# Calculated volume per atom and degree of spin polarisation near the Fermi level for crystals that contain iron

Using GPAW with PBE, we computed the volume per atom and degree of spin polarisation near the Fermi level of 7 crystals that contain iron. The table gives the values. The mean atomic mass in the table was taken from the formula, not calculated.

| crystal | structure | volume per atom (Å³) | degree of spin polarisation (%) | mean atomic mass (u) |
|---|---|---|---|---|
| Fe3W3Sn2 | P-6m2 | 16.028 | 8.39 | 119.6 |
| FeGe2 | P4/mmm | 14.804 | 39.53 | 67.0 |
| TlFeO3 | R-3c | 11.390 | 48.59 | 61.6 |
| K2FeCuF6 | P4/mmm | 14.737 | 60.24 | 31.2 |
| Fe3Pd5 | Pmm2 | 14.327 | 63.28 | 87.5 |
| FeCoNi2 | Heusler | 11.354 | 81.96 | 58.0 |
| VFe2Si | Heusler | 11.200 | 82.93 | 47.7 |

There was a general trend in the table for the degree of spin polarisation near the Fermi level to be lower when the volume per atom was larger. An exception to this was found in K2FeCuF6 compared with TlFeO3: 14.737 Å³ against 11.390 Å³ for the volume per atom, which is larger for K2FeCuF6, but 60.24 % against 48.59 % for the degree of spin polarisation near the Fermi level, which is higher for K2FeCuF6.